Table lists 6 yttrium-doped crystals that contain hafnium with substitution energy, distance to the site's neighbours and change in volume per atom, calculated with PBE in the unnamed plane-wave code.

```
crystal,crystal structure,defect,substitution energy (eV),mean distance to neighbours (Å),change in volume (%)
Zr3HfO8,Pmm2,"Y-doped, cell of 48 atoms",2.175,2.25,0.97
ZrHf3O8,Amm2,"Y-doped, cell of 24 atoms",2.102,2.29,2.17
ZrHfC2,R-3m,"Y-doped, +1% biaxial strain in the (0001) plane, cell of 32 atoms",1.738,2.43,0.58
HfB2,P6/mmm,"Y-doped, cell of 54 atoms",1.224,2.56,0.99
HfTiSi4,C2/m,"Y-doped, cell of 36 atoms",0.477,2.82,1.69
ZrHf,WC type,"Y-doped, cell of 36 atoms",0.358,3.24,0.72
```

The table gives no clear link between distance to the site's neighbours and change in volume per atom. The largest change in volume per atom belongs to Y-doped ZrHf3O8 (2.17 %) and the smallest to Y-doped ZrHfC2 (0.58 %). The defects considered carry no charge, and their energies assume atoms exchanged with the pure elements.